Mean nearest-neighbour distance, density and band gap of crystals that contain titanium

Here we compare 6 crystals that contain titanium. For each, the table gives the mean nearest-neighbour distance, density and band gap. These were calculated with LDA, using SIESTA 5.4.2.

| crystal | structure | mean nearest-neighbour distance (Å) | density (g/cm³) | band gap (eV) |
|---|---|---|---|---|
| TiO2 | P4_2/mnm | 1.93 | 4.4 | 1.791 |
| Zr2HfTiO8 | Pmm2 | 2.12 | 7.3 | 1.758 |
| TiSnCl6 | Fm-3m | 2.37 | 2.4 | 1.523 |
| TiGe | zinc blende | 2.47 | 4.3 | 0.163 |
| Zr2Ti4NbN7 | R-3m | 2.14 | 6.7 | 0.000 |
| Ti3NbSi4 | Pm | 2.46 | 5.0 | 0.000 |

A larger mean nearest-neighbour distance usually means a smaller band gap in this table. The link is a tendency, not an exact one. One exception is TiGe against Zr2Ti4NbN7. TiGe has the larger mean nearest-neighbour distance (2.47 Å against 2.14 Å). Yet its band gap is larger: 0.163 eV against 0.000 eV. Compare Zr2HfTiO8 with Zr2Ti4NbN7. The mean nearest-neighbour distance is almost equal, 2.12 Å against 2.14 Å. The band gap, however, is 1.758 eV against 0.000 eV. With LDA, calculated band gaps usually come out too small compared with measurements.